Longitudinal speed of sound, Young's modulus, density and Poisson's ratio computed for a set of crystals of three elements

Listed below are 13 crystals of three elements with their longitudinal speed of sound, Young's modulus, density and Poisson's ratio, all calculated with PBEsol using VASP.

```
crystal,structure,longitudinal speed of sound (km/s),Young's modulus (GPa),density (g/cm³),Poisson's ratio
In2TeS4,I4/m,3.0,35.70,4.551,0.21
CsBiSe2,R-3m,3.1,48.61,6.266,0.27
LuTeF,R-3m,3.6,72.38,7.893,0.32
ZrHfZn,I4mm,4.3,123.01,9.577,0.32
BaGeO3,Amm2,4.3,83.40,6.149,0.31
Lu3InN,Pm-3m,4.4,188.00,11.030,0.20
Cd3SnS4,P4/mmm,4.6,89.43,5.872,0.30
YInN2,R3m,5.4,95.73,5.767,0.37
AlCo2Ge2,P-3m1,5.9,190.25,7.294,0.30
LiTaO3,P6_322,6.6,296.72,8.005,0.24
RuWO4,P-42_1m,7.0,289.66,8.990,0.33
Ti2Al5Co,P4/mmm,7.5,200.72,4.136,0.23
Al3BN4,P-43m,11.3,361.01,3.322,0.24
```

In general, the longitudinal speed of sound is higher where the Young's modulus is higher. Compared with Cd3SnS4, ZrHfZn goes against the tendency. Its Young's modulus is higher (123.01 GPa against 89.43 GPa), but its longitudinal speed of sound is lower (4.3 km/s against 4.6 km/s).

Averaged over the 3 crystals that contain aluminium, the Young's modulus is 250.66 GPa. The remaining crystals average 132.26 GPa. The Young's modulus ranges from 35.70 GPa for In2TeS4 to 361.01 GPa for Al3BN4.